This table holds calculated values, not measured ones: the maximum zone-centre phonon frequency without LO shift, minimum optical phonon frequency and band gap of 7 crystals that contain oxygen, obtained with PBEsol in VASP.

| crystal | structure | max. phonon at Γ, no LO shift (cm⁻¹) | min. optical phonon at Γ (cm⁻¹) | band gap (eV) |
|---|---|---|---|---|
| LiNbO3 | R3m | 697 | 141.98 | 2.7 |
| Li5TaO5 | C2/m | 741 | 114.24 | 3.8 |
| HfTiGe2O8 | C2/m | 798 | 94.64 | 1.4 |
| Mg5CdO6 | P4/mmm | 656 | 92.70 | 1.4 |
| AgNO2 | Imm2 | 1293 | 48.08 | 1.2 |
| CdO | P4_2/mnm | 489 | 24.50 | 0.0 |
| Ba3TeO2 | I4/mmm | 331 | -141.65 | 1.2 |

- As a tendency, the band gap and the minimum optical phonon frequency rise together in this table.
- The tendency does not hold for Li5TaO5 and LiNbO3. The band gap of Li5TaO5 is 3.8 eV and that of LiNbO3 is 2.7 eV, but the minimum optical phonon frequency of Li5TaO5, 114.24 cm⁻¹, is lower than the 141.98 cm⁻¹ of LiNbO3.
- The band gap ranges from 0.0 eV for CdO to 3.8 eV for Li5TaO5.

Band gaps calculated with PBEsol are usually smaller than measured ones. I follow the usual convention here and write imaginary phonon frequencies as negative numbers. Any negative value in the table therefore marks a structure that is not stable in this form.